## Calculated values of heat capacity at 300 K, elastic constant C13 and lattice parameter c for crystals of space group I4_1/a

Calculations with PBEsol in VASP 6.6.1 were made for 14 crystals of space group I4_1/a, and the heat capacity at 300 K, elastic constant C13 and lattice parameter c obtained from them are listed below.

```
crystal,isobaric heat capacity at 300 K (J/(K·mol of atoms)),C13 (GPa),c (Å)
SrWS4,23,29,15.47
CaMoS4,23,33,14.86
BaWO4,20,44,12.53
SrWO4,19,44,11.84
BaMoO4,20,45,12.61
CaWO4,19,46,11.25
CaMoO4,19,49,11.31
CaSeO4,19,53,11.59
LaAsO4,19,98,11.76
InAsO4,19,112,11.13
GeSnO4,18,123,10.71
ZrGeO4,18,137,10.54
HfGeO4,18,142,10.44
HfSiO4,17,159,10.36
```

- Among the crystals of the table, HfSiO4 had the highest elastic constant C13, at 159 GPa, and SrWS4 the lowest, at 29 GPa.
- Where the lattice parameter c was larger, the elastic constant C13 was mostly lower.
- An exception was found in LaAsO4 and CaWO4. Although the lattice parameter c was larger for LaAsO4 (11.76 Å) than for CaWO4 (11.25 Å), the elastic constant C13 of LaAsO4 was higher: 98 GPa against 46 GPa.
- With a lattice parameter c of 11.31 Å for CaMoO4 and 11.13 Å for InAsO4, the two were almost equal in this respect, yet their elastic constant C13 differed clearly, at 49 GPa against 112 GPa.
- The 3 crystals that contain germanium had a mean elastic constant C13 of 134 GPa, the others one of 65 GPa.